### Crystals that contain scandium, minimum direct gap, mean nearest-neighbour distance, formation energy and effective electron mass

For 9 crystals that contain scandium I computed the minimum direct gap, mean nearest-neighbour distance, formation energy and effective electron mass using PBEsol as implemented in VASP 6.6.1. The values are collected below.

```
crystal            minimum direct gap (eV)  mean nearest-neighbour distance (Å)  formation energy (eV/atom)  electron mass (mₑ)
Sc2AlIn3N6 (P2/m)                      1.2                                 2.20                     -0.7383               0.148
ScGa3N4 (Pm)                           2.2                                 1.96                     -0.8593               0.218
ScSbO4 (I4_1/amd)                      2.1                                 1.93                     -2.1658               0.363
ScIn3Cu4O8 (C2/m)                      0.8                                 1.91                     -1.4887               0.533
ScGaAs2 (P3m1)                         0.9                                 2.51                     -0.5195               0.749
Ba3Sc2O6 (I4/mmm)                      2.0                                 2.21                     -3.1289               1.061
Sc2O3 (Ia-3)                           3.8                                 2.08                     -3.6654               1.070
Sc3SbO6 (R3)                           2.7                                 2.09                     -2.9944               1.309
LaScO3 (P2/m)                          3.1                                 2.18                     -3.4498               1.315
```

Where the effective electron mass is larger, the formation energy tends to be lower, with some exceptions. ScGaAs2 does not fit this: its effective electron mass is larger than that of ScGa3N4 (0.749 mₑ against 0.218 mₑ), yet its formation energy is higher (-0.5195 eV/atom against -0.8593 eV/atom). The largest effective electron mass here belongs to LaScO3, at 1.315 mₑ. At the other end is Sc2AlIn3N6, with 0.148 mₑ.